# Ionisation energy, band gap and electron affinity across films that contain gallium

The table lists ionisation energy, band gap and electron affinity for 19 films that contain gallium. All values were calculated with PBE0@PBE in GPAW. These calculations start from structures relaxed with PBEsol.

```json
[
  {"crystal": "GaInS3(11-20)", "crystal structure": "R3c", "film": "9.5 Å", "ionisation energy (eV)": 7.51, "band gap (eV)": 2.638, "electron affinity (eV)": 4.868},
  {"crystal": "GaPO4(100)", "crystal structure": "I-4", "film": "7.4 Å", "ionisation energy (eV)": 10.33, "band gap (eV)": 5.862, "electron affinity (eV)": 4.468},
  {"crystal": "AlGa2AsP2(11-20)", "crystal structure": "P3m1", "film": "9.8 Å", "ionisation energy (eV)": 6.09, "band gap (eV)": 2.149, "electron affinity (eV)": 3.942},
  {"crystal": "AlGa2As3(010)", "crystal structure": "Imm2", "film": "12.1 Å", "ionisation energy (eV)": 5.83, "band gap (eV)": 2.190, "electron affinity (eV)": 3.635},
  {"crystal": "Al2GaAs3(11-20)", "crystal structure": "P3m1", "film": "8.0 Å", "ionisation energy (eV)": 6.00, "band gap (eV)": 2.366, "electron affinity (eV)": 3.632},
  {"crystal": "Ga5InAs6(010)", "crystal structure": "Cm", "film": "18.2 Å", "ionisation energy (eV)": 5.58, "band gap (eV)": 1.966, "electron affinity (eV)": 3.610},
  {"crystal": "Ga2AsP(11-20)", "crystal structure": "R3m", "film": "7.8 Å", "ionisation energy (eV)": 5.87, "band gap (eV)": 2.377, "electron affinity (eV)": 3.493},
  {"crystal": "Al2GaP2N(100)", "crystal structure": "Imm2", "film": "3.6 Å", "ionisation energy (eV)": 6.31, "band gap (eV)": 2.882, "electron affinity (eV)": 3.426},
  {"crystal": "Ga3In2As5(100)", "crystal structure": "C2", "film": "18.5 Å", "ionisation energy (eV)": 5.41, "band gap (eV)": 2.012, "electron affinity (eV)": 3.396},
  {"crystal": "Li2Ga2TeS3(11-20)", "crystal structure": "–", "film": "8 Å, Te at the surface", "ionisation energy (eV)": 6.79, "band gap (eV)": 3.395, "electron affinity (eV)": 3.393},
  {"crystal": "Ga5SbAs4(100)", "crystal structure": "Imm2", "film": "8.1 Å", "ionisation energy (eV)": 5.54, "band gap (eV)": 2.149, "electron affinity (eV)": 3.390},
  {"crystal": "Ga3AlN4(11-20)", "crystal structure": "P3m1", "film": "4.7 Å", "ionisation energy (eV)": 6.76, "band gap (eV)": 3.428, "electron affinity (eV)": 3.332},
  {"crystal": "GaInO3(0001)", "crystal structure": "R-3", "film": "4.7 Å", "ionisation energy (eV)": 6.96, "band gap (eV)": 3.689, "electron affinity (eV)": 3.271},
  {"crystal": "Al3GaP4(010)", "crystal structure": "Cm", "film": "3.9 Å", "ionisation energy (eV)": 6.80, "band gap (eV)": 3.639, "electron affinity (eV)": 3.164},
  {"crystal": "Al2Ga5N7(110)", "crystal structure": "–", "film": "11 Å, Al at the surface", "ionisation energy (eV)": 6.77, "band gap (eV)": 3.654, "electron affinity (eV)": 3.119},
  {"crystal": "AlGaSbP(11-20)", "crystal structure": "R3m", "film": "4.1 Å", "ionisation energy (eV)": 6.07, "band gap (eV)": 3.006, "electron affinity (eV)": 3.066},
  {"crystal": "GaIn2As2P(010)", "crystal structure": "Cm", "film": "4.2 Å", "ionisation energy (eV)": 5.97, "band gap (eV)": 2.966, "electron affinity (eV)": 3.003},
  {"crystal": "GaAlN2(110)", "crystal structure": "P4/mmm", "film": "18.6 Å", "ionisation energy (eV)": 5.51, "band gap (eV)": 2.705, "electron affinity (eV)": 2.801},
  {"crystal": "AlGaB2N4(11-20)", "crystal structure": "P3m1", "film": "7.2 Å", "ionisation energy (eV)": 6.29, "band gap (eV)": 4.151, "electron affinity (eV)": 2.135}
]
```

The highest ionisation energy belongs to GaPO4(100), at 10.33 eV. The lowest belongs to Ga3In2As5(100), at 5.41 eV. The trend is positive. A larger band gap usually comes with a higher ionisation energy. The trend fails for AlGaB2N4(11-20) and GaInS3(11-20). By band gap, AlGaB2N4(11-20) is ahead: 4.151 eV against 2.638 eV. By ionisation energy, the result is lower for AlGaB2N4(11-20): 6.29 eV against 7.51 eV. Split the table by whether the crystals contain arsenic. The 8 that do average 5.79 eV in ionisation energy. The rest average 6.92 eV.